The table lists the Poisson's ratio and lattice parameter a of 12 crystals of space group Pmmm that contain platinum, calculated with MACE-MPA-0 in MACE.

```json
[
  {"crystal": "AlCuAgPt", "Poisson's ratio": 0.3529, "a (Å)": 3.5294},
  {"crystal": "TiNbAl2Co2Pt2", "Poisson's ratio": 0.3423, "a (Å)": 3.6294},
  {"crystal": "CoCu2Pt", "Poisson's ratio": 0.3398, "a (Å)": 2.6698},
  {"crystal": "FePdPt2", "Poisson's ratio": 0.3153, "a (Å)": 3.9092},
  {"crystal": "MnNiPdPt", "Poisson's ratio": 0.3149, "a (Å)": 3.6686},
  {"crystal": "Fe2PdPt", "Poisson's ratio": 0.3117, "a (Å)": 2.7323},
  {"crystal": "FeNiPdPt", "Poisson's ratio": 0.3116, "a (Å)": 3.6679},
  {"crystal": "FeCoPt2", "Poisson's ratio": 0.3063, "a (Å)": 2.7276},
  {"crystal": "MnNi2Pt", "Poisson's ratio": 0.3049, "a (Å)": 2.6984},
  {"crystal": "Mn2Ni4PdPt", "Poisson's ratio": 0.2936, "a (Å)": 3.7046},
  {"crystal": "CoNiPtRu", "Poisson's ratio": 0.2933, "a (Å)": 3.6065},
  {"crystal": "Fe2CoNi3Pt2", "Poisson's ratio": 0.2921, "a (Å)": 3.7024}
]
```

In this set the Poisson's ratio does not follow the lattice parameter a in any clear way. FePdPt2 has the largest lattice parameter a in the table, at 3.9092 Å, and CoCu2Pt the smallest, at 2.6698 Å.

Calculations like these leave open whether every listed crystal can be made, and some exist only on paper.